The surface energy and mean nearest-neighbour distance of films that contain ruthenium

We calculated the surface energy and mean nearest-neighbour distance for 13 films that contain ruthenium with PET-OMAD-S in UPET 0.3.1. The results are given in the table.

| crystal | crystal structure | film | surface energy (J/m²) | mean nearest-neighbour distance (Å) |
|---|---|---|---|---|
| Li2RuSb2(010) | Cmcm | 14.0 Å | 0.2 | 2.72 |
| TiNbRu2(110) | Heusler | 6.6 Å | 2.3 | 2.62 |
| TiAlAgRu(110) | F-43m | 6.6 Å | 1.7 | 2.61 |
| TiRu(110) | CsCl type | 6.5 Å | 2.7 | 2.59 |
| Ta3Ru(110) | P4/mmm | 4.5 Å | 2.6 | 2.58 |
| RhRu(100) | C2 | 9.1 Å | 3.0 | 2.57 |
| RuSb2(100) | Pnnm | 6.0 Å | 1.7 | 2.52 |
| Al2CuRu(110) | Cmme | 4.3 Å | 1.8 | 2.48 |
| PtRuSiGe(100) | P2_1 | 9.6 Å | 1.0 | 2.47 |
| RuSi(110) | CsCl type | 8.2 Å | 1.8 | 2.46 |
| V2Ru3Ge2(11-20) | R3m | 4.1 Å | 2.0 | 2.39 |
| GaRu2P(100) | P2_1 | 14.3 Å | 2.2 | 2.33 |
| RuO2(110) | Pa-3 | 3.4 Å | 1.6 | 1.87 |

At one end of the range stood Li2RuSb2(010), with a mean nearest-neighbour distance of 2.72 Å, the largest mean nearest-neighbour distance in the table. At the other end stood RuO2(110), with 1.87 Å. In this table, the surface energy and the mean nearest-neighbour distance showed no clear relation to each other.